Computed mean nearest-neighbour distance and layer spacing, sheets that contain sulfur

We calculate the mean nearest-neighbour distance and layer spacing of 14 sheets that contain sulfur with PET-OMat-S+D3(BJ), using UPET 0.3.1, and collect the results in the table below.

```json
[
  {"crystal": "BiSbTe2S", "form": "2 layers", "mean nearest-neighbour distance (Å)": 2.960, "layer spacing (Å)": 9.78},
  {"crystal": "In4Te3S3", "form": "2 layers", "mean nearest-neighbour distance (Å)": 2.617, "layer spacing (Å)": 9.58},
  {"crystal": "YBiSe2S", "form": "2 layers", "mean nearest-neighbour distance (Å)": 2.787, "layer spacing (Å)": 9.45},
  {"crystal": "GaIn3Se3S", "form": "2 layers", "mean nearest-neighbour distance (Å)": 2.545, "layer spacing (Å)": 8.16},
  {"crystal": "Ga2In2Se3S", "form": "2 layers", "mean nearest-neighbour distance (Å)": 2.530, "layer spacing (Å)": 8.10},
  {"crystal": "GaInS2", "form": "2 layers", "mean nearest-neighbour distance (Å)": 2.446, "layer spacing (Å)": 7.87},
  {"crystal": "Ga2SeS", "form": "2 layers", "mean nearest-neighbour distance (Å)": 2.412, "layer spacing (Å)": 7.79},
  {"crystal": "MoTeS", "form": "parallel, Te over a hollow", "mean nearest-neighbour distance (Å)": 2.515, "layer spacing (Å)": 6.35},
  {"crystal": "WSeS", "form": "turned 180°, Se over a hollow", "mean nearest-neighbour distance (Å)": 2.453, "layer spacing (Å)": 6.29},
  {"crystal": "MoSeS", "form": "5 layers", "mean nearest-neighbour distance (Å)": 2.443, "layer spacing (Å)": 6.25},
  {"crystal": "Sn2Se3S", "form": "2 layers", "mean nearest-neighbour distance (Å)": 2.657, "layer spacing (Å)": 6.03},
  {"crystal": "HfSeS", "form": "4 layers", "mean nearest-neighbour distance (Å)": 2.583, "layer spacing (Å)": 5.93},
  {"crystal": "ZrSnS4", "form": "3 layers", "mean nearest-neighbour distance (Å)": 2.557, "layer spacing (Å)": 5.75},
  {"crystal": "InSbS", "form": "4 layers", "mean nearest-neighbour distance (Å)": 2.639, "layer spacing (Å)": 5.48}
]
```

Across the table, layer spacing and mean nearest-neighbour distance vary without a clear pattern between them. The table places BiSbTe2S at one end of the mean nearest-neighbour distance range, with 2.960 Å, and Ga2SeS at the other, with 2.412 Å.